Effective hole masses for a set of crystals of three elements

Calculations with mBJ, performed in VASP, provide the effective hole masses of the 11 crystals of three elements gathered in the following table. The structures used here had previously been relaxed with PBE. The column for mean atomic mass is derived from the chemical formula rather than from the calculations.

| crystal | structure | hole mass (mₑ) | mean atomic mass (u) |
|---|---|---|---|
| Al3InO6 | Cm | 3.42 | 29.2 |
| MnSnO4 | Cmmm | 2.06 | 39.6 |
| ScNbO4 | P-4m2 | 1.50 | 33.6 |
| MgZnO2 | R-3m | 1.50 | 30.4 |
| ScAlO3 | R3c | 1.37 | 24.0 |
| TaNbS5 | Cm | 1.07 | 62.0 |
| KNbS3 | R3m | 0.78 | 45.6 |
| TiPtSi | half-Heusler | 0.75 | 90.3 |
| PbTiO3 | P4mm | 0.70 | 60.6 |
| Cd5SeS4 | R3m | 0.62 | 76.9 |
| PbTiO3 | cubic perovskite | 0.54 | 60.6 |

Crystals with a higher mean atomic mass tend to have a smaller effective hole mass. Not every pair follows this pattern. Although MnSnO4 has a higher mean atomic mass than ScAlO3, 39.6 u versus 24.0 u, its effective hole mass of 2.06 mₑ is larger than that of ScAlO3, which is 1.37 mₑ.

TiPtSi and PbTiO3 (cubic perovskite) form one more exception. The mean atomic mass is higher for TiPtSi (90.3 u) than for PbTiO3 (cubic perovskite) (60.6 u), whereas the effective hole mass of TiPtSi is larger, with 0.75 mₑ against 0.54 mₑ for PbTiO3 (cubic perovskite). The mean effective hole mass is 0.66 mₑ among the 3 crystals that contain titanium and 1.54 mₑ among the remaining ones.